### Computed electron affinity, ionisation energy, minimum direct gap and surface energy for films that contain chlorine

The table lists the electron affinity, ionisation energy, minimum direct gap and surface energy of 16 films that contain chlorine, calculated with r2SCAN in VASP.

| crystal | crystal structure | film | electron affinity (eV) | ionisation energy (eV) | minimum direct gap (eV) | surface energy (J/m²) |
|---|---|---|---|---|---|---|
| Li2ClF(110) | P4/mmm | 16.5 Å | 0.725 | 7.828 | 7.178 | -0.2 |
| CsClO4(001) | F-43m | 4.0 Å | 0.827 | 7.224 | 6.413 | 0.1 |
| KClO3(010) | P2_1/m | 5.6 Å | 0.989 | 7.203 | 6.273 | 0.2 |
| LiCl(110) | rock salt | 14.3 Å | 1.067 | 7.047 | 5.980 | 0.4 |
| Rb2ICl(110) | P4/mmm | 14.6 Å | 1.171 | 5.376 | 4.335 | 0.1 |
| YClO(100) | P4/nmm | 9.7 Å | 1.284 | 6.162 | 5.257 | 0.9 |
| Na3BrCl2(110) | I4/mmm | 5.7 Å | 1.356 | 7.002 | 5.668 | 0.2 |
| CaCl2(010) | Pnnm | 16.2 Å | 2.276 | 8.149 | 5.967 | 0.3 |
| YH2Cl(11-20) | P6/mmm | 7.6 Å | 3.158 | 5.470 | 2.312 | 0.5 |
| Cs2TeCl6(111) | Fm-3m | 18.1 Å | 3.243 | 6.201 | 3.022 | 0.1 |
| InCl(100) | Cmcm | 8.6 Å | 3.288 | 5.295 | 2.008 | 0.2 |
| Rb2TeCl6(111) | Fm-3m | 6.1 Å | 3.320 | 6.280 | 3.204 | 0.1 |
| Cs2SnCl6(111) | Fm-3m | 6.0 Å | 3.587 | 7.118 | 3.533 | 0.1 |
| MgCdAsCl(11-20) | P3m1 | 6.6 Å | 4.246 | 5.234 | 1.022 | 0.3 |
| Cd2PCl(11-20) | P3m1 | 8.6 Å | 4.300 | 5.475 | 1.175 | 0.2 |
| CdCl2(001) | Pnnm | 7.8 Å | 4.603 | 8.086 | 3.483 | 0.3 |

In general, the minimum direct gap falls as the electron affinity rises, although not in every case. Cs2SnCl6(111) departs from this tendency: its electron affinity is larger than that of YH2Cl(11-20) (3.587 eV against 3.158 eV), yet its minimum direct gap is larger (3.533 eV against 2.312 eV). The comparison of CdCl2(001) with InCl(100) gives another counterexample. Although CdCl2(001) has the larger electron affinity of the two (4.603 eV against 3.288 eV), its minimum direct gap is larger than that of InCl(100), at 3.483 eV against 2.008 eV. The largest minimum direct gap belongs to Li2ClF(110) (7.178 eV), the smallest to MgCdAsCl(11-20) (1.022 eV).